Results for crystals that contain cobalt: volume per atom, c-axis product of resistivity and mean free path and electron mean free path at 300 K

The table lists the volume per atom, c-axis product of resistivity and mean free path and electron mean free path at 300 K of 10 crystals that contain cobalt, calculated with r2SCAN in the unnamed plane-wave code.

\begin{tabular}{lrrr}
\hline
crystal & volume per atom (Å³) & c-axis product of resistivity and mean free path (×10⁻¹⁶ Ω m²) & electron mean free path at 300 K (nm) \\
\hline
CoTe2 (CdI2 type) & 23.145 & 30.79 & 7 \\
CoTe (NiAs type) & 17.238 & 9.66 & 6 \\
Ta2Al3Co (R-3m) & 14.525 & 12.79 & 4 \\
TiAl2Co (P4/mmm) & 13.605 & 10.61 & 8 \\
ZrCo2Si2 (I4/mmm) & 13.278 & 8.70 & 11 \\
AlCo2Ge2 (P-3m1) & 13.232 & 21.54 & 12 \\
CoRu2 (P-62m) & 12.433 & 6.02 & 3 \\
Al2CoRu (P4/mmm) & 12.349 & 13.67 & 19 \\
TaCo2Cu (P4/mmm) & 12.045 & 38.30 & 38 \\
AlGaCo2 (P4/mmm) & 11.369 & 20.88 & 52 \\
\hline
\end{tabular}

No crystal in the table exceeds the electron mean free path at 300 K of AlGaCo2, which is 52 nm. None falls below that of CoRu2, which is 3 nm. Where the electron mean free path at 300 K is longer, the volume per atom is mostly smaller. The trend does not hold for CoTe2 against CoRu2. Although CoTe2 has a longer electron mean free path at 300 K, 7 nm compared with 3 nm, its volume per atom of 23.145 Å³ is larger than the 12.433 Å³ of CoRu2.